The values in the following table are maximum zone-centre phonon frequency without LO shift, density and minimum optical phonon frequency for 10 crystals that contain platinum, all computed with PET-OMat-S in UPET.

| crystal | max. phonon at Γ, no LO shift (cm⁻¹) | density (g/cm³) | min. optical phonon at Γ (cm⁻¹) |
|---|---|---|---|
| PtGe2Te3 (Immm) | 135 | 8.06 | -52.2 |
| Al3NiPtMo (Amm2) | 377 | 8.49 | 104.7 |
| ScAlCdPt (F-43m) | 263 | 8.74 | 93.2 |
| Fe2Ni5Pt (P4/mmm) | 267 | 10.63 | 120.7 |
| MnNi9Pt2 (P4/mmm) | 272 | 11.37 | 81.5 |
| Ni3PdPt2Si2 (Pm) | 367 | 11.70 | 59.2 |
| FeNiPdPt (R3m) | 275 | 12.67 | 61.4 |
| CoCuPt (I4mm) | 249 | 13.57 | 132.3 |
| MnPt2Sn (Heusler) | 166 | 13.97 | 47.5 |
| InPt3 (Cu3Au type) | 175 | 17.53 | 93.7 |

InPt3 has the highest density here, at 17.53 g/cm³, and PtGe2Te3 the lowest, at 8.06 g/cm³. Knowing the density of a crystal here says little about its maximum zone-centre phonon frequency without LO shift.

The phonon frequencies in the table follow the usual convention, with imaginary frequencies written as negative numbers. If one is present, this form of the structure is not stable.